Below are calculated values of the volume per atom and Fermi velocity for 11 crystals of the Cu3Au type. The method throughout was AM05, run in VASP. No calculation was needed for the mean atomic mass, which is fixed by the formula.

```
crystal  volume per atom (Å³)  mean Fermi velocity (×10⁵ m/s)  mean atomic mass (u)
Ni3Si                    10.3                             1.7                 51.04
TaCo3                    11.5                             2.5                 89.44
Mn3Ge                    11.6                             1.9                 59.36
V3Zn                     13.0                             2.4                 54.55
YNi3                     13.6                             2.2                 66.25
V3Ag                     13.9                             2.4                 65.17
HfRh3                    14.6                             4.3                121.81
YPt3                     16.7                             4.2                168.54
YPd3                     16.7                             4.0                102.04
ScAl3                    16.9                             7.2                 31.48
LaPd3                    17.8                             7.2                114.54
```

The volume per atom is largest for LaPd3 (17.8 Å³) and smallest for Ni3Si (10.3 Å³). Where the Fermi velocity is higher, the volume per atom is mostly larger as well, though not in every case. TaCo3 goes against this: its Fermi velocity is higher than that of YNi3 (2.5 ×10⁵ m/s against 2.2 ×10⁵ m/s), yet its volume per atom is smaller (11.5 Å³ against 13.6 Å³).